Density, mean nearest-neighbour distance and formation energy of crystals of space group Imm2 from calculation

For this numerical experiment the density, mean nearest-neighbour distance and formation energy of 8 crystals of space group Imm2 were calculated with PET-OMAD-S, using UPET 0.3.1, and the results are collected in the following table. The mean atomic mass in the table is not a result of the calculations but follows directly from the chemical formula.

```
crystal      mean atomic mass (u)  density (g/cm³)  mean nearest-neighbour distance (Å)  formation energy (eV/atom)
Pd3PtSiGe3                     95            10.43                                2.519                     -0.4841
Sc2GeTe2SeS                    76             5.03                                2.709                     -1.0074
HfTi7N4                        47             6.34                                2.064                     -1.4622
AlIn2AsP2                      66             4.45                                2.440                     -0.3021
Al2GaAs3                       58             4.22                                2.457                     -0.3876
InSbTe2Se                     114             6.68                                2.963                     -0.1566
Na2BiSbSeS3                    69             4.97                                2.771                     -0.6841
Ti3VCN                         37             5.02                                2.015                     -1.0140
```

As a rule, though not without exceptions, the crystals with a larger mean nearest-neighbour distance are also those with a higher mean atomic mass. Not all crystals follow the trend, as Na2BiSbSeS3 and Pd3PtSiGe3 show. The mean nearest-neighbour distance is larger for Na2BiSbSeS3 (2.771 Å versus 2.519 Å), but the mean atomic mass of Na2BiSbSeS3, 69 u, is lower than that of Pd3PtSiGe3, 95 u.